# Films that contain tellurium: band gap, ionisation energy and electron affinity

The table lists the band gap, ionisation energy and electron affinity of 9 films that contain tellurium. All values were calculated with WC in Quantum ESPRESSO. Before these calculations, the structures had been relaxed with a different method, PBE.

| crystal | crystal structure | film | band gap (eV) | ionisation energy (eV) | electron affinity (eV) |
|---|---|---|---|---|---|
| MgTe(10-10) | wurtzite | 16.0 Å | 2.306 | 5.85 | 3.545 |
| CdPbTeSe(11-20) | R3m | 4.4 Å | 1.968 | 5.27 | 3.299 |
| MgCd2Te3(11-20) | P3m1 | 9.3 Å | 1.663 | 5.53 | 3.867 |
| Bi2Sb2Te3Se3(010) | Cm | 8.4 Å | 1.077 | 5.22 | 4.142 |
| Cd2HgTe3(100) | I-4m2 | 9.4 Å | 0.988 | 5.20 | 4.209 |
| SnPbTeS(010) | Cm | 8.8 Å | 0.935 | 4.60 | 3.664 |
| Al4TeSeC2(11-20) | – | 7 Å, Se at the surface | 0.900 | 4.97 | 4.075 |
| Al2TeC(11-20) | – | 7 Å, Te at the surface | 0.781 | 4.72 | 3.943 |
| PtTe2(10-10) | CdI2 type | 3.5 Å | 0.409 | 4.86 | 4.446 |

Of all the crystals, MgTe(10-10) has the largest band gap (2.306 eV). PtTe2(10-10) has the smallest band gap (0.409 eV). The ionisation energy and the band gap tend to rise together. A crystal with a higher ionisation energy usually has a larger band gap too. Compare PtTe2(10-10) with SnPbTeS(010). The ionisation energy is higher for PtTe2(10-10) (4.86 eV) than for SnPbTeS(010) (4.60 eV). But the band gap of PtTe2(10-10) (0.409 eV) is smaller than that of SnPbTeS(010) (0.935 eV). A similar ionisation energy does not mean a similar band gap. CdPbTeSe(11-20) and Bi2Sb2Te3Se3(010) have 5.27 eV and 5.22 eV for ionisation energy. For band gap they have 1.968 eV and 1.077 eV.